For 10 crystals of space group R-3, the table gives the elastic constant C44 and lattice parameter a as calculated with PBE in the unnamed plane-wave code.

```
crystal    C44 (GPa)  a (Å)
GaInS3            18   6.42
La2AlFeO6         31   5.54
LiBiO3             0   5.53
KSbO3             20   5.48
HfNiO3            68   5.34
Sc3GaO6           64   5.30
Sc4Ti3O12        116   5.22
Ga2O3             54   5.09
NiPtF6            47   5.07
MgSiO3            92   4.78
```

The highest elastic constant C44 belongs to Sc4Ti3O12, with 116 GPa. At the other end, the elastic constant C44 of LiBiO3 is lowest, with 0 GPa. Crystals with a higher elastic constant C44 tend to have a smaller lattice parameter a, although the trend is not strict. The tendency does not hold for HfNiO3 and NiPtF6. With an elastic constant C44 of 68 GPa, HfNiO3 exceeds NiPtF6 (47 GPa) in this respect, but its lattice parameter a of 5.34 Å is larger than that of NiPtF6, which is 5.07 Å.